# Volume per atom and density for a set of crystals of space group Pm-3 that contain germanium

The table lists the volume per atom and density of 10 crystals of space group Pm-3 that contain germanium, calculated with PBEsol in VASP. The mean atomic mass follows directly from the formula and is not a calculated value.

```
crystal  volume per atom (Å³)  mean atomic mass (u)  density (g/cm³)
V6AlGe                   13.2                  50.7             6.36
V6SiGe                   12.8                  50.8             6.57
V6NiGe                   12.7                  54.6             7.16
V6GaGe                   13.1                  56.0             7.09
V6CdGe                   13.8                  61.3             7.39
Cr6CdGe                  12.4                  62.1             8.31
V6HgGe                   13.8                  72.4             8.70
Mo6SiGe                  14.6                  84.6             9.61
Ta6SiGe                  16.5                 148.3            14.88
Ta6GeSn                  17.5                 159.6            15.13
```

Ta6GeSn has the largest volume per atom in the table, 17.5 Å³. Cr6CdGe has the smallest volume per atom, 12.4 Å³. As a tendency, the volume per atom is larger where the mean atomic mass is higher. Compare Cr6CdGe and V6AlGe: Cr6CdGe has the higher mean atomic mass (62.1 u, 50.7 u), but the smaller volume per atom (12.4 Å³, 13.2 Å³). Those that contain vanadium, 6 in all, average 13.2 Å³ in volume per atom. The remaining crystals average 15.2 Å³.